**A survey of mean nearest-neighbour distance, minimum direct gap and ionisation energy in films with (11-20) faces that contain antimony**

Here we compare 6 films with (11-20) faces that contain antimony in terms of their mean nearest-neighbour distance, minimum direct gap and ionisation energy. The values were computed with PBEsol, using the unnamed code.

| crystal | crystal structure | film | mean nearest-neighbour distance (Å) | minimum direct gap (eV) | ionisation energy (eV) |
|---|---|---|---|---|---|
| AlGaIn2Sb4(11-20) | P3m1 | 4.5 Å | 2.67 | 1.4 | 5.139 |
| Li4CuAuSb2(11-20) | R3m | 11.3 Å | 2.62 | 0.2 | 3.647 |
| GaSb(11-20) | wurtzite | 4.3 Å | 2.60 | 1.3 | 5.101 |
| Ga4SbAsP2(11-20) | R3m | 6.0 Å | 2.41 | 0.3 | 5.079 |
| Ga2BSbAs2(11-20) | P3m1 | 9.7 Å | 2.27 | 0.8 | 4.805 |
| SrBiSbO6(11-20) | P312 | 10.9 Å | 2.04 | 1.2 | 7.064 |

On the whole, the ionisation energy is higher in crystals whose minimum direct gap is larger, although not in every case. The tendency breaks down for AlGaIn2Sb4(11-20) and SrBiSbO6(11-20): AlGaIn2Sb4(11-20) has the larger minimum direct gap of the two (1.4 eV against 1.2 eV), yet its ionisation energy (5.139 eV) is lower than that of SrBiSbO6(11-20) (7.064 eV).